What follows is a table of 10 crystals that contain ruthenium together with their mean nearest-neighbour distance, elastic constant C13 and bulk modulus. The values are not measured but calculated, using PET-OMat-S as implemented in UPET.

| crystal | structure | mean nearest-neighbour distance (Å) | C13 (GPa) | bulk modulus (GPa) |
|---|---|---|---|---|
| Co2NiRuSi8 | R3m | 2.3242 | 123 | 149.8 |
| Co2IrRuSi8 | R3m | 2.3609 | 132 | 153.9 |
| HfPdRuSi2 | I-4m2 | 2.4818 | 113 | 180.6 |
| KGdRu2S6 | P4/mmm | 2.4902 | 75 | 89.8 |
| Ti2CuRu | P4mm | 2.5950 | 120 | 151.8 |
| Al5NiRu | R3m | 2.6035 | 87 | 111.8 |
| ThGa2Ru2 | I4/mmm | 2.6289 | 95 | 137.2 |
| Ti2Ru3W | P4/mmm | 2.6520 | 171 | 235.5 |
| Ru6SiGe | P4/mmm | 2.6580 | 217 | 240.1 |
| TaNbRu2 | P4mm | 2.7114 | 186 | 219.2 |

The elastic constants C13 range from 75 GPa for KGdRu2S6 up to 217 GPa for Ru6SiGe. Comparing the bulk modulus with the elastic constant C13, one finds that the two mostly rise together, a higher bulk modulus going with a higher elastic constant C13 in most of the table. The tendency does not hold everywhere. Compared with Co2NiRuSi8, HfPdRuSi2 has the higher bulk modulus (180.6 GPa against 149.8 GPa) but an elastic constant C13 that is lower, 113 GPa against 123 GPa. Calculations of this kind do not show whether all of these crystals can actually be made, and some of them exist only on paper.